This table lists 17 point defects in crystals that contain oxygen together with their maximum atomic spin moment and gap between filled and empty levels, each computed with r2SCAN0 as implemented in the unnamed plane-wave code. Prior to these calculations, all structures were relaxed using PBE.

| crystal | crystal structure | defect | max. spin moment of an atom (μB) | gap between filled and empty levels (eV) |
|---|---|---|---|---|
| ScGaCu2O4 | P-3m1 | Ga vacancy, cell of 31 atoms | 0.315 | 0.000 |
| AlGaIn2O6 | R3 | Hg-doped, cell of 40 atoms | 0.181 | 0.000 |
| ZrTiPb2O6 | P4mm | N-doped, cell of 40 atoms | 0.649 | 0.000 |
| CsNaH2O2 | Pm | Na vacancy, cell of 47 atoms | 0.291 | 1.024 |
| SiO2 | C2 | Al-doped, cell of 24 atoms | 0.205 | 1.154 |
| Sc2ZnGeO6 | R3 | 16.7% F | 0.166 | 1.387 |
| Lu2TaNbO8 | P2 | Ta-on-Lu antisite (site 1 of 2), cell of 24 atoms | 0.375 | 1.558 |
| AlFe2BiO6 | R3 | Al vacancy, cell of 39 atoms | 4.041 | 1.581 |
| Ti2N2O | Cmc2_1 | N vacancy, cell of 29 atoms | 0.177 | 1.728 |
| LiCrO2 | C2/m | F-doped, cell of 32 atoms | 2.748 | 1.820 |
| Al2GaInO6 | Cm | Hg-doped, cell of 30 atoms | 0.234 | 1.923 |
| CaCrO4 | I4_1/amd | Cr-on-Ca antisite, cell of 36 atoms | 2.849 | 2.105 |
| TiSiO4 | P2 | Sb-doped, cell of 36 atoms | 0.172 | 3.009 |
| Li2PdO2 | Immm | 6.25% N | 0.552 | 3.273 |
| KBrO3 | R3m | Br interstitial, cell of 46 atoms | 0.482 | 3.439 |
| Ba2HfTiO6 | Amm2 | N-doped, cell of 40 atoms | 0.663 | 3.670 |
| Sc2P3H3O9 | P6_3/m | H vacancy, cell of 33 atoms | 0.106 | 4.605 |

The maximum atomic spin moment is largest for the Al vacancy in AlFe2BiO6, at 4.041 μB, and smallest for the H vacancy in Sc2P3H3O9, at 0.106 μB. Within this set, the maximum atomic spin moment shows no evident dependence on the gap between filled and empty levels. The gap between filled and empty levels of the Ta-on-Lu antisite in Lu2TaNbO8 (1.558 eV) is very close to that of the Al vacancy in AlFe2BiO6 (1.581 eV), whereas their maximum atomic spin moments are distinctly different, at 0.375 μB and 4.041 μB respectively.